### Calculated longitudinal speed of sound, elastic constant C12 and Poisson's ratio for crystals of four elements

For 10 crystals of four elements, longitudinal speed of sound, elastic constant C12 and Poisson's ratio were calculated with PET-MAD-S 1.6 using UPET 0.3.1. The results are tabulated below.

| crystal | structure | longitudinal speed of sound (km/s) | C12 (GPa) | Poisson's ratio |
|---|---|---|---|---|
| MgZnSnSe4 | I-4 | 3.5 | 20 | 0.266 |
| CsNaGeF6 | F-43m | 3.4 | 25 | 0.333 |
| GaIn2Sb2As | P3m1 | 3.8 | 30 | 0.278 |
| Ta4AlTe4Se4 | F-43m | 3.1 | 47 | 0.359 |
| NaCu2SbS4 | I-42m | 4.5 | 49 | 0.363 |
| Sr2Ag2PbAs | P-6m2 | 3.3 | 51 | 0.277 |
| TiAlRhRu | P4mm | 6.2 | 120 | 0.263 |
| Ta2NbWC4 | R3m | 6.0 | 166 | 0.281 |
| VWPC | R3m | 6.3 | 178 | 0.312 |
| HfNbW4C6 | P3m1 | 5.9 | 197 | 0.296 |

Where the longitudinal speed of sound is higher, the elastic constant C12 is mostly higher as well. One exception is MgZnSnSe4 compared with Ta4AlTe4Se4: its longitudinal speed of sound is higher (3.5 km/s against 3.1 km/s), but its elastic constant C12 is lower (20 GPa against 47 GPa). Likewise, GaIn2Sb2As combines a higher longitudinal speed of sound than Sr2Ag2PbAs (3.8 km/s versus 3.3 km/s) with a lower elastic constant C12 (30 GPa versus 51 GPa). Averaged over the 3 crystals that contain carbon, the elastic constant C12 is 180 GPa. For the rest it is 49 GPa.